We calculated the minimum direct gap and mean nearest-neighbour distance of 14 crystals of three elements. The method was PBEsol+D3(BJ), and the program was SIESTA. The results are in the table.

| crystal | minimum direct gap (eV) | mean nearest-neighbour distance (Å) |
|---|---|---|
| CdHg2S3 (Cm) | 0.2 | 2.4969 |
| CsAg3S2 (C2/m) | 0.5 | 2.6386 |
| ZnCdSe2 (R3m) | 0.8 | 2.4851 |
| MgCdSe2 (P3m1) | 1.5 | 2.5664 |
| AlInP2 (P3m1) | 1.7 | 2.4046 |
| CaMg2As2 (P-3m1) | 1.7 | 2.7008 |
| Ga3AlN4 (I-42m) | 2.5 | 1.9076 |
| CsPbF3 (cubic perovskite) | 2.6 | 2.5887 |
| MgBeSe2 (P6_3mc) | 2.8 | 2.2937 |
| Li8S3O (Pm-3m) | 3.0 | 2.2177 |
| BaSi6N8 (Imm2) | 3.5 | 1.7875 |
| Si3GeO8 (Cmmm) | 3.6 | 1.7844 |
| MgGeO3 (R-3) | 3.8 | 1.9097 |
| NaCdF3 (cubic perovskite) | 4.5 | 2.3498 |

Of all the crystals, NaCdF3 reached the largest minimum direct gap: 4.5 eV. CdHg2S3 had the smallest minimum direct gap: 0.2 eV. We saw a tendency in the table. Where the minimum direct gap was larger, the mean nearest-neighbour distance was mostly smaller. CaMg2As2 went against this. Its minimum direct gap was larger than that of CdHg2S3 (1.7 eV against 0.2 eV). Yet its mean nearest-neighbour distance was larger: 2.7008 Å against 2.4969 Å. Likewise, NaCdF3 did not follow the pattern when set against Ga3AlN4. Its minimum direct gap was larger: 4.5 eV compared with 2.5 eV. Its mean nearest-neighbour distance was nevertheless larger: 2.3498 Å compared with 1.9076 Å. The mean minimum direct gap was 3.5 eV for the 3 crystals that contain oxygen. It was 2.0 eV for all other crystals.